The 9 crystals of three elements considered here were each calculated with PBE, using VASP 6.6.1, and their band gap, density and effective electron mass are collected in the table.

```
crystal          structure  band gap (eV)  density (g/cm³)  electron mass (mₑ)
RbLuS2                R-3m          2.325             5.06               0.519
Zn5BeO6               P31m          1.233             5.29               0.214
Hf5SiN8               R-3m          1.080             9.77               0.332
Zn3Ga2O6               R3m          0.879             5.62               0.169
MgZn4O5                R3m          0.926             4.92               0.174
SnSiO4              P6_3mc          2.774             2.56               0.471
Zr3TiS8               Amm2          0.500             3.96               0.206
AlP3O9                  Cc          5.609             2.77               0.538
RbPbCl3   cubic perovskite          2.188             3.57               0.283
```

AlP3O9 shows the largest band gap in the set, 5.609 eV, while the smallest band gap, 0.500 eV, is found for Zr3TiS8. On the whole, a larger effective electron mass is accompanied by a larger band gap. An exception is RbLuS2. Its effective electron mass (0.519 mₑ) is larger than that of SnSiO4 (0.471 mₑ), yet its band gap, 2.325 eV, is smaller than the 2.774 eV of SnSiO4. The 3 crystals that contain zinc have a mean band gap of 1.013 eV, compared with 2.413 eV for the remaining ones.

With PBE, calculated band gaps tend to fall below the measured values. PBE usually gives volumes slightly larger than measured, and therefore densities that are slightly too low.